Volume per atom, net spin moment per atom, density and formation energy of crystals of two elements

For each of 7 crystals of two elements, the table gives volume per atom, net spin moment per atom, density and formation energy. These are PBEsol results obtained with GPAW 26.7.0.

\begin{tabular}{lrrrr}
\hline
crystal & volume per atom (Å³) & net moment per atom (μB) & density (g/cm³) & formation energy (eV/atom) \\
\hline
Fe2Sn (Cmmm) & 14.02 & 0.0 & 9.09 & 0.279 \\
NiAg (CsCl type) & 13.46 & 0.1 & 10.27 & 0.304 \\
FeW (CsCl type) & 13.26 & 0.9 & 15.01 & 0.171 \\
YNi5 (P6/mmm) & 13.04 & 0.2 & 8.12 & -0.327 \\
VFe (Cmmm) & 11.61 & 0.0 & 7.64 & -0.135 \\
Co2Cu (CdI2 type) & 10.80 & 1.1 & 9.29 & 0.076 \\
Co5O8 (F-43m) & 9.69 & 0.4 & 5.57 & -1.023 \\
\hline
\end{tabular}

The table shows a tendency toward a higher density in crystals with a higher formation energy. Fe2Sn and FeW depart from this. The formation energy of Fe2Sn is higher (0.279 eV/atom against 0.171 eV/atom), but its density is lower (9.09 g/cm³ against 15.01 g/cm³). Density: maximum 15.01 g/cm³ (FeW), minimum 5.57 g/cm³ (Co5O8).